# Computed substitution energy and maximum gap near the Fermi level for a set of point defects in crystals that contain magnesium

Listed below are substitution energy and maximum gap near the Fermi level for 13 point defects in crystals that contain magnesium. None of the values is measured, since all come from r2SCAN calculations in VASP 6.6.1.

\begin{tabular}{lrrrr}
\hline
crystal & crystal structure & defect & substitution energy (eV) & max. gap near the Fermi level (eV) \\
\hline
MgZnSe2 & P3m1 & Al-doped, cell of 36 atoms & 1.2 & 2.15 \\
MgO & rock salt & Sn-doped, cell of 32 atoms & 7.2 & 2.81 \\
Mg2AlIN2 & I-4m2 & Li-doped, cell of 30 atoms & 2.2 & 2.47 \\
Ba2MgAs2 & Cmc2\_1 & Rb-doped, cell of 30 atoms & 2.5 & 1.31 \\
Mg2Zn3O5 & R3m & Al-doped, cell of 30 atoms & -2.5 & 1.74 \\
MgPbTeSe & R3m & Ga-doped, cell of 28 atoms & 1.0 & 0.60 \\
MgSe & zinc blende & Sn-doped, cell of 54 atoms & 3.2 & 1.56 \\
MgZn2O3 & R3 & Cu-doped, cell of 24 atoms & 2.6 & 0.80 \\
Mg2Cd3Se5 & I-4m2 & As-doped, cell of 50 atoms & 2.4 & 1.58 \\
MgCu2SiS4 & Pmn2\_1 & Ge-doped, cell of 32 atoms & 1.0 & 1.76 \\
MgGeP2 & Pna2\_1 & Al-doped, cell of 32 atoms & -0.2 & 1.69 \\
MgSc2S4 & spinel & Y-doped, cell of 28 atoms & -0.4 & 2.02 \\
MgSnAsP & I2\_12\_12\_1 & Ca-doped, cell of 40 atoms & -0.4 & 1.35 \\
\hline
\end{tabular}

The substitution energy and the maximum gap near the Fermi level do not appear to be related in any clear way in these data. Across the table, the maximum gap near the Fermi level is largest for Sn-doped MgO and smallest for Ga-doped MgPbTeSe. The two values are 2.81 eV and 0.60 eV. The defects are neutral. Their energies refer to atoms exchanged with the pure elements.